Listed here are densities of states near the Fermi level for 13 crystals that contain magnesium. They were obtained from calculations with VASP 6.6.1 at the TPSS level. The input structures were relaxed with r2SCAN prior to this work. Unlike the other columns, the mean atomic mass is obtained from the formula and not computed.

| crystal | structure | DOS within 0.2 eV of the Fermi level (states/eV per atom) | mean atomic mass (u) |
|---|---|---|---|
| MgHf4Pt | C2/m | 0.7 | 155.6 |
| MgCdPb2Sb4 | I-4 | 0.1 | 129.8 |
| MgCd4Ag5 | P4/mmm | 0.3 | 101.3 |
| MgHg3O4 | Pmmm | 0.2 | 86.3 |
| MgAuP | P4/nmm | 0.1 | 84.1 |
| MgZnGeSb2 | P-6m2 | 0.4 | 81.2 |
| YMgAg | P-62m | 1.0 | 73.7 |
| Ba2MgWS6 | Fm-3m | 0.2 | 67.5 |
| MgAg | Cmcm | 0.3 | 66.1 |
| MgZr2Ti | P4/mmm | 0.9 | 63.7 |
| Mg2ZnGeS4 | P4mm | 0.0 | 39.4 |
| LaMgTiO4 | I4mm | 0.1 | 39.3 |
| Mg2Cu3O5 | Imm2 | 0.8 | 31.9 |

Of the crystals listed, YMgAg has the highest density of states near the Fermi level, at 1.0 states/eV per atom, and Mg2ZnGeS4 the lowest, at 0.0 states/eV per atom. Within this set, the mean atomic mass does not follow the density of states near the Fermi level in any evident way.